I ran WC calculations in SIESTA for 10 crystals of space group P2_1/m, and the table below gives the density and volume per atom that came out of them.

| crystal | density (g/cm³) | volume per atom (Å³) |
|---|---|---|
| K2HBrO | 2.6 | 22.46 |
| ZrHfSi2 | 7.9 | 17.11 |
| ZrTaSi2 | 8.4 | 16.16 |
| ZrTiSi2 | 5.0 | 16.12 |
| TiPtSi2 | 8.0 | 15.52 |
| TiNbSi4 | 4.8 | 14.46 |
| NiPdSi2 | 6.8 | 13.41 |
| YScO3 | 4.9 | 12.36 |
| Ag2CO3 | 6.3 | 12.10 |
| BeGa2O4 | 4.4 | 11.43 |

- K2HBrO comes out with the largest volume per atom in the table (22.46 Å³), and BeGa2O4 with the smallest volume per atom (11.43 Å³).
- As far as this table goes, the volume per atom shows no clear dependence on the density.
- Density is the mean atomic mass divided by the volume per atom. With the mass in u and the volume in Å³, multiplying by 1.6605 gives the density in g/cm³.